We calculate the mean nearest-neighbour distance and density of 14 crystals that contain silver with PBE, using SIESTA, and collect the results in the table below. The formula gives the mean atomic mass, so no calculation enters it.

```
crystal,structure,mean nearest-neighbour distance (Å),density (g/cm³),mean atomic mass (u)
AgAuPb6,R-3m,3.2081,11.0,194
BaAg5,P6/mmm,2.9565,8.1,113
Ag6GeSn,Pmm2,2.9498,9.2,105
YAgGe,P-62m,2.8326,7.1,90
AlAg3,Cu3Au type,2.9005,8.4,88
ScAg2,I4/mmm,2.9192,7.6,87
ZnAg2PbS4,I-42m,2.4659,5.1,77
Ag5HgSbO6,P-31c,2.1514,8.0,74
AlAg,P3m1,2.7768,6.5,67
TaAgO3,R-3c,2.1036,9.0,67
AlCuAg,P3m1,2.6506,7.1,66
AlCu3Ag,R3m,2.6105,7.8,65
CsAgF3,I4/mcm,2.3840,5.5,60
Al4Ni3Ag,Cmmm,2.5566,6.1,49
```

At the top of the range for mean nearest-neighbour distance stands AgAuPb6 with 3.2081 Å. At the bottom stands TaAgO3 with 2.1036 Å. Crystals with a higher mean atomic mass mostly have a larger mean nearest-neighbour distance as well. Compare Ag5HgSbO6 with AlCu3Ag: Ag5HgSbO6 has the higher mean atomic mass, 74 u against 65 u, while its mean nearest-neighbour distance of 2.1514 Å is smaller than the 2.6105 Å of AlCu3Ag. A nearly equal mean atomic mass (67 u for TaAgO3, 66 u for AlCuAg) does not bring a similar mean nearest-neighbour distance here, since the values are 2.1036 Å and 2.6506 Å. Compared with measurement, PBE usually gives slightly larger volumes. The densities are then slightly too low.